# A survey of band gap and density in crystals that contain magnesium

All entries in the table below, the band gap and density of 13 crystals that contain magnesium, are results of calculations with PBEsol performed in VASP 6.6.1.

| crystal | band gap (eV) | density (g/cm³) |
|---|---|---|
| Mg2Zn2Te3S (Pm) | 0.52 | 4.42 |
| Mg3Ni3As4 (P-43m) | 0.00 | 5.04 |
| Ca3MgCdO5 (Imm2) | 2.32 | 4.41 |
| Mg2Pb3SeS4 (Imm2) | 0.69 | 6.28 |
| Ca2MgWO6 (P2_1/c) | 3.38 | 5.54 |
| NaLiMg2F6 (Amm2) | 6.91 | 3.05 |
| LuYMgOs (F-43m) | 0.00 | 9.62 |
| MgCd2AsP (P3m1) | 0.17 | 5.63 |
| Mg3ZnO4 (Cmmm) | 3.32 | 4.45 |
| Mg3ZnO4 (Pm-3m) | 2.20 | 4.44 |
| MgCd4HgSe6 (Cm) | 0.49 | 5.67 |
| MgCd4HgS6 (Cm) | 1.02 | 4.89 |
| MgCdCu2O4 (P3m1) | 0.00 | 5.67 |

In this set, no crystal exceeds LuYMgOs in density (9.62 g/cm³), and none falls below NaLiMg2F6 (3.05 g/cm³). On the whole, the density is lower in crystals whose band gap is larger, although not in every case. A counterexample is provided by Mg2Pb3SeS4 and Mg3Ni3As4. With a band gap of 0.69 eV, Mg2Pb3SeS4 lies above Mg3Ni3As4 at 0.00 eV, but its density, at 6.28 g/cm³, is higher than the 5.04 g/cm³ found for Mg3Ni3As4.